This table contains 13 crystals that contain manganese together with their maximum atomic spin moment and mean nearest-neighbour distance, each calculated with LDA as implemented in CP2K.

```
crystal,structure,max. spin moment of an atom (μB),mean nearest-neighbour distance (Å)
MnO2,P4_2/mnm,2.52,1.8500
MnSb2F12,P-1,4.74,1.9342
MnInF4,P-43m,4.48,1.9450
MnFe3N,Pm-3m,3.72,2.0131
MgMnS2,R3m,4.70,2.3778
MnCdPI,Cm,3.51,2.4758
MnCoSn,P6_3/mmc,3.26,2.5122
MnAl,P4/mmm,2.42,2.5509
MnNi2Sb,Heusler,3.71,2.5654
MnZn3,P4/mmm,2.89,2.5922
CaMgMn2Bi4,Pmm2,4.05,2.9715
RbMnSb,P4/nmm,4.26,2.9963
RbMnBi,P4/nmm,4.48,3.0840
```

Of the crystals in the table, MnSb2F12 has the largest maximum atomic spin moment (4.74 μB) and MnAl the smallest maximum atomic spin moment (2.42 μB). In this set of crystals, the maximum atomic spin moment does not follow the mean nearest-neighbour distance in any clear way. MnAl and MnNi2Sb have nearly the same mean nearest-neighbour distance (2.5509 Å and 2.5654 Å) but clearly different values of maximum atomic spin moment (2.42 μB and 3.71 μB).